The values in the table are computed ones: the minimum direct gaps of 11 crystals that contain rubidium, from PBEsol0 runs in VASP 6.6.1. We did not relax the structures with the same method. They had been relaxed with PBEsol before these calculations. Unlike the other columns, the mean atomic mass needs no calculation. It follows from the formula.

```
crystal    structure  mean atomic mass (u)  minimum direct gap (eV)
Rb2Pd3Se4       Fddd                    90                     2.64
RbLiO         P4/nmm                    36                     2.99
RbLiSe        P4/nmm                    57                     4.10
RbLiS         P4/nmm                    41                     4.70
RbLaO2          R-3m                    64                     5.48
RbLuO2          R-3m                    73                     5.91
RbMgHBr2        Pmmm                    54                     5.95
RbScO2          R-3m                    41                     5.99
RbYO2           R-3m                    52                     6.00
Rb2MoO4         C2/m                    47                     6.81
RbCl       CsCl type                    60                     7.16
```

In the minimum direct gap column the two ends are RbCl and Rb2Pd3Se4: RbCl has the largest minimum direct gap with 7.16 eV, and Rb2Pd3Se4 the smallest minimum direct gap with 2.64 eV. In this table the minimum direct gap and the mean atomic mass show no clear relation to each other.